Results for crystals that contain silver: mean nearest-neighbour distance, refractive index at 193 nm and formation energy

Values of mean nearest-neighbour distance, refractive index at 193 nm and formation energy for 10 crystals that contain silver are given below. They were calculated with VASP at the PBEsol level.

| crystal | structure | mean nearest-neighbour distance (Å) | refractive index at 193 nm | formation energy (eV/atom) |
|---|---|---|---|---|
| Ta7Ag | Im-3m | 2.8287 | 1.2 | 0.12 |
| AgAuBi8 | C222 | 2.9431 | 0.7 | 0.04 |
| Ag3Au3Sn2 | Pmn2_1 | 2.8647 | 1.2 | −0.05 |
| InAgSe2 | I-42d | 2.6075 | 1.7 | −0.37 |
| AlGa2Ag3S6 | P31c | 2.4046 | 2.4 | −0.52 |
| Ga4In3AgS8 | P4/m | 2.4271 | 1.9 | −0.54 |
| AlAgSe2 | I-42d | 2.4555 | 2.0 | −0.57 |
| ScAg2BiS4 | P2/m | 2.6638 | 1.5 | −0.71 |
| Na3Al2AgB2S8 | C2 | 2.1587 | 2.3 | −0.86 |
| GaCd2AgO4 | Aem2 | 1.9895 | 1.9 | −1.09 |

Of all crystals listed, AlGa2Ag3S6 has the highest refractive index at 193 nm (2.4) and AgAuBi8 the lowest (0.7). A higher refractive index at 193 nm tends to go with a smaller mean nearest-neighbour distance. This is a tendency, not a strict rule. Compare AlGa2Ag3S6 with GaCd2AgO4. The refractive index at 193 nm is 2.4 for AlGa2Ag3S6 and 1.9 for GaCd2AgO4. The mean nearest-neighbour distance is 2.4046 Å for AlGa2Ag3S6 and 1.9895 Å for GaCd2AgO4, so AlGa2Ag3S6 has the larger mean nearest-neighbour distance despite its higher refractive index at 193 nm. Mean refractive index at 193 nm: 2.2 for the 3 crystals that contain aluminium, 1.4 for the rest.